# Crystals that contain cadmium and their calculated minimum direct gaps

The table gives the minimum direct gaps calculated for 11 crystals that contain cadmium. The calculations were performed with VASP 6.6.1 at the TPSS level. The crystal structures had been relaxed beforehand with PBEsol. The mean atomic mass was obtained from the formula and not from the calculations.

```
crystal     structure  mean atomic mass (u)  minimum direct gap (eV)
Cd2TeSe          P3m1                 107.8                     0.48
Cd5TeSe2S2      I-4m2                  91.2                     0.72
ZnCdSe2          P3m1                  83.9                     0.98
Ba2CdHgTe4     Pmn2_1                 137.3                     1.05
Zn2CdSe3        I-4m2                  80.0                     1.17
Zn3CdTe4        P-43m                 102.4                     1.30
GaCd2AgS4      Pmn2_1                  66.3                     1.30
V2Cd2O7         Fd-3m                  39.9                     1.83
Zn3CdS4          P3m1                  54.6                     1.83
BeCdSeS           R3m                  58.1                     2.15
Mg5Cd3S8          P-4                  44.7                     2.69
```

Crystals with a larger minimum direct gap tend to have a lower mean atomic mass. A deviation is observed for Ba2CdHgTe4 compared with Cd5TeSe2S2. Its minimum direct gap is larger (1.05 eV against 0.72 eV), but its mean atomic mass (137.3 u) is higher than that of Cd5TeSe2S2 (91.2 u). The trend is not followed by Zn3CdTe4 and ZnCdSe2 either. With 1.30 eV, Zn3CdTe4 has the larger minimum direct gap of the two (compared with 0.98 eV for ZnCdSe2), but its mean atomic mass of 102.4 u is higher than that of ZnCdSe2, 83.9 u. The largest minimum direct gap in the table is found for Mg5Cd3S8 (2.69 eV), and the smallest for Cd2TeSe (0.48 eV). The 4 crystals that contain tellurium have a mean minimum direct gap of 0.89 eV, compared with 1.71 eV for the others.